Calculations with SOGGA in VASP gave band gaps for 9 crystals of two elements. The table collects the results. These calculations start from structures relaxed with r2SCAN+D3(BJ). The mean atomic mass is not a calculated result. It follows from the formula.

```
crystal  structure  band gap (eV)  mean atomic mass (u)
HfTe2    CdI2 type            0.0                   145
NbTe2    CdI2 type            0.0                   116
GaTe           R3m            0.3                    99
InSe         P-6m2            0.3                    97
GaSe           R3m            0.9                    74
GaSe         P-6m2            0.9                    74
GaS            R3m            1.5                    51
C5Br4       P2_1/c            1.9                    42
C5Cl4       P2_1/c            2.1                    22
```

A higher mean atomic mass mostly goes with a smaller band gap. This is a tendency, not a strict rule. In the series GaS 1.5 eV, GaSe (R3m) 0.9 eV, GaTe 0.3 eV, one element moves down a group. The band gap drops with every step.